The following values of mean nearest-neighbour distance, density and effective electron mass for 10 crystals of space group R3 are calculated, not measured. The calculations used r2SCAN as implemented in the unnamed code. The mean atomic mass is not a calculated result but follows directly from the formula.

| crystal | mean nearest-neighbour distance (Å) | density (g/cm³) | mean atomic mass (u) | electron mass (mₑ) |
|---|---|---|---|---|
| LuAlIn2O6 | 2.001 | 7.5 | 52.8 | 0.310 |
| Y3InO6 | 2.194 | 5.6 | 47.8 | 0.456 |
| YAlIn2O6 | 2.003 | 6.2 | 44.2 | 0.330 |
| ZnCdGe2O6 | 1.923 | 6.6 | 41.9 | 0.240 |
| KLiTaNbO6 | 1.995 | 5.6 | 41.6 | 1.503 |
| LuAl2GaO6 | 1.923 | 6.6 | 39.5 | 0.381 |
| AlInO3 | 1.952 | 5.8 | 38.0 | 0.310 |
| Mg2GeSnO6 | 1.947 | 5.4 | 33.6 | 0.343 |
| Ti2MnNiO6 | 1.899 | 4.9 | 30.5 | 2.573 |
| Al3InO6 | 1.892 | 5.1 | 29.2 | 0.387 |

LuAlIn2O6 has the highest density in the table, at 7.5 g/cm³, while Ti2MnNiO6 has the lowest, at 4.9 g/cm³. The mean atomic mass and the density tend to go up and down together across the table. The tendency does not hold for LuAl2GaO6 and Y3InO6. Although LuAl2GaO6 has a higher density (6.6 g/cm³, against 5.6 g/cm³ for Y3InO6), its mean atomic mass of 39.5 u is lower than the 47.8 u of Y3InO6. More room per atom, 14.1 Å³ against 9.9 Å³, explains why Y3InO6 is less dense than LuAl2GaO6 although its atoms are heavier. Density being mean atomic mass divided by volume per atom, the volume wins out here.